Listed here are 6 point defects in crystals that contain oxygen together with their gap between filled and empty levels, change in volume per atom and maximum atomic spin moment. The values were computed with r2SCAN in the unnamed plane-wave code.

```
crystal  crystal structure                      defect  gap between filled and empty levels (eV)  change in volume (%)  max. spin moment of an atom (μB)
CaGe2O5                P-1   B-doped, cell of 32 atoms                                       1.0                -1.645                              0.51
SrNi4O8               R-3m  Pd-doped, cell of 26 atoms                                       0.0                 0.741                              0.87
ZnO               wurtzite  Au-doped, cell of 36 atoms                                       0.3                 1.583                              0.28
GaInO3            P6_3/mmc  As-doped, cell of 30 atoms                                       0.0                 6.076                              0.32
MgO              rock salt                     3.7% Nb                                       1.4                 1.556                              1.68
SnO2              P4_2/mnm  Cr-doped, cell of 24 atoms                                       0.6                -2.687                              1.87
```

In general, the change in volume per atom is smaller where the maximum atomic spin moment is larger. One departure from this concerns MgO with 3.7% Nb and B-doped CaGe2O5. Although the maximum atomic spin moment of MgO with 3.7% Nb is larger, at 1.68 μB against 0.51 μB, its change in volume per atom is larger, at 1.556 % against -1.645 %. The largest maximum atomic spin moment in the table is that of Cr-doped SnO2, at 1.87 μB, and the smallest is that of Au-doped ZnO, at 0.28 μB.